**Crystals that contain niobium: Young's modulus and formation energy**

For 16 crystals that contain niobium, Young's modulus and formation energy were calculated with SevenNet-l3i5 using SevenNet. The results are tabulated below.

| crystal | structure | Young's modulus (GPa) | formation energy (eV/atom) |
|---|---|---|---|
| Ti2NbVGe8 | C222 | 149.4 | −0.344 |
| TaNb2C3 | Amm2 | 364.9 | −0.148 |
| NaNb2BiO6 | Fm-3m | 146.0 | −2.004 |
| SrLi2TaNbO7 | P4/mmm | 167.4 | −2.706 |
| Ta2NbC3 | P3 | 209.9 | −0.115 |
| TiNbAl2Co8 | P3m1 | 149.9 | −0.345 |
| Nb4As3P | C2 | 208.9 | −0.761 |
| Ti2TaNb2N5 | C2/m | 263.4 | −1.283 |
| TaNbB2 | Amm2 | 362.6 | −0.802 |
| NbRu3O8 | Cmmm | 176.1 | −1.381 |
| NbSiC2 | R3m | 179.7 | 0.055 |
| ZrHf2NbO8 | C2/m | 201.3 | −3.153 |
| TaNb4Mo5 | P4/mmm | 124.1 | −0.162 |
| NbGaC2 | P6_3mc | 154.6 | 0.290 |
| ScNbFeRu | P4mm | 101.7 | −0.316 |
| TaNb3Ge4Sn2Sb2 | I4mm | 157.0 | −0.254 |

The formation energy ranges from −3.153 eV/atom for ZrHf2NbO8 to 0.290 eV/atom for NbGaC2. Across these crystals, the Young's modulus gives no clear indication of the formation energy.